# Calculated elastic constant C44, elastic constant C12 and Poisson's ratio for crystals that contain cadmium

The table below lists the elastic constant C44, elastic constant C12 and Poisson's ratio of 6 crystals that contain cadmium, all calculated with optB88-vdW in SIESTA.

```
crystal    structure  C44 (GPa)  C12 (GPa)  Poisson's ratio
CdF2        fluorite      15.20      63.05             0.38
CdS         wurtzite      13.41      50.32             0.38
LaCd       CsCl type      38.10      48.98             0.34
Cd3HgSeS3       P3m1      11.66      48.64             0.39
CdPbP2         I-42d      31.25      40.96             0.30
CaCdPF        P4/nmm      24.09      33.15             0.30
```

In general, the Poisson's ratio falls as the elastic constant C44 rises, though not in every case. LaCd and CaCdPF run counter to this tendency. LaCd has the higher elastic constant C44 of the two, 38.10 GPa against 24.09 GPa, but a higher Poisson's ratio, 0.34 against 0.30. The highest elastic constant C44 in the table belongs to LaCd (38.10 GPa), and the lowest to Cd3HgSeS3 (11.66 GPa).